### Effective electron mass and minimum direct gap for a set of crystals of four elements

We report calculated effective electron mass and minimum direct gap for 12 crystals of four elements. Calculations used r2SCAN+D3(BJ) in VASP 6.6.1. The calculations used structures relaxed at the PBE+D3(BJ) level. The mean atomic mass is not a calculated quantity. It follows directly from the chemical formula.

| crystal | structure | mean atomic mass (u) | electron mass (mₑ) | minimum direct gap (eV) |
|---|---|---|---|---|
| GeSnSe3S | Cm | 77 | 0.32 | 0.67 |
| GeSn2Se4S2 | Cm | 77 | 0.30 | 0.71 |
| In8TeSe6S | R3m | 97 | 0.11 | 0.72 |
| SnPbSbP | R3m | 120 | 0.35 | 0.99 |
| Al2Ga5InTe8 | P3m1 | 96 | 0.36 | 1.02 |
| Ga3InSe3S | P3m1 | 74 | 0.14 | 1.23 |
| Na4SrSe2F2 | P4/mmm | 42 | 0.47 | 1.85 |
| AlGaBN3 | P6_3mc | 25 | 0.33 | 1.85 |
| Na2CuBr2Cl | P3m1 | 51 | 0.33 | 2.11 |
| Na4SrS2F2 | P4/mmm | 31 | 0.54 | 2.14 |
| MgPbI2Br2 | Pmm2 | 108 | 1.01 | 2.92 |
| Ca3Ga2Cl2O5 | I4/mmm | 34 | 0.42 | 4.08 |

- In most cases the effective electron mass is larger where the minimum direct gap is larger.
- Compared with Al2Ga5InTe8, AlGaBN3 has a larger minimum direct gap (1.85 eV against 1.02 eV), while its effective electron mass is smaller (0.33 mₑ against 0.36 mₑ).
- The effective electron mass averages 0.20 mₑ over the 3 entries that contain indium and 0.45 mₑ over all other entries.
- MgPbI2Br2 has the largest effective electron mass in the table (1.01 mₑ), and In8TeSe6S has the smallest effective electron mass (0.11 mₑ).